# Table of effective hole mass and band gap: crystals of four elements

We ran PBE+D3 calculations in CP2K 2026.2 for 10 crystals of four elements, and the table shows the resulting effective hole mass and band gap. We started from structures that had been relaxed with PBE. Unlike the other columns, the mean atomic mass is worked out from the formula alone.

```
crystal      structure  hole mass (mₑ)  mean atomic mass (u)  band gap (eV)
MgZnHgTe3         P3m1           0.096                 112.2            0.3
Zn2Cd2TeSe3       Fmm2           0.154                  90.0            0.6
ZnHgSnTe3         P3m1           0.234                 127.9            0.4
ZnHgPbTe3         P3m1           0.236                 142.7            0.5
Al4SbAsP2           Cm           0.252                  45.8            0.8
Al2Ga3InN6          Cm           0.544                  38.5            1.6
Si6GeSnC8           Cm           0.561                  28.5            0.9
Mg2ZnCdO4         Imm2           0.738                  36.3            0.6
Li4SiGeS6           Cm           1.872                  26.7            2.3
AlGaIn2O6           Cm           3.584                  42.2            1.3
```

As a rule of thumb for this set, the larger the effective hole mass, the larger the band gap, with some exceptions. One exception is Mg2ZnCdO4. Its effective hole mass is larger than that of Al2Ga3InN6 (0.738 mₑ against 0.544 mₑ), yet its band gap is smaller (0.6 eV against 1.6 eV).